## Calculated ionisation energy, electron affinity and band gap of films with (010) faces

Each row of the table is one of 8 films with (010) faces, with its ionisation energy, electron affinity and band gap as obtained from LDA calculations in GPAW. The crystal structures used here were relaxed beforehand with HSE06.

```
crystal	crystal structure	film	ionisation energy (eV)	electron affinity (eV)	band gap (eV)
SrAgBiSe3(010)	P2_1/m	10.4 Å	5.613	4.225	1.39
Ag2SnTe2Se(010)	Cmc2_1	13.4 Å	5.088	4.846	0.24
InAlN2(010)	Pna2_1	10.0 Å	5.848	4.527	1.32
BaMgF4(010)	Cmc2_1	21.9 Å	8.210	1.786	6.42
Ba2SrS3(010)	Immm	9.3 Å	4.527	2.478	2.05
CaAl2O4(010)	P2_1/m	9.4 Å	5.702	1.670	4.03
AlGa2As2P(010)	Imm2	17.8 Å	5.335	4.479	0.86
Sc2TeS2(010)	Immm	5.1 Å	5.863	4.257	1.61
```

- The electron affinity mostly runs against the band gap, so that a larger band gap tends to come with a smaller electron affinity.
- One exception is InAlN2(010) compared with AlGa2As2P(010): its band gap is larger, 1.32 eV against 0.86 eV, but its electron affinity of 4.527 eV is larger than the 4.479 eV of AlGa2As2P(010).
- The two ends of the band gap column are BaMgF4(010), whose value of 6.42 eV is the largest, and Ag2SnTe2Se(010), whose value of 0.24 eV is the smallest.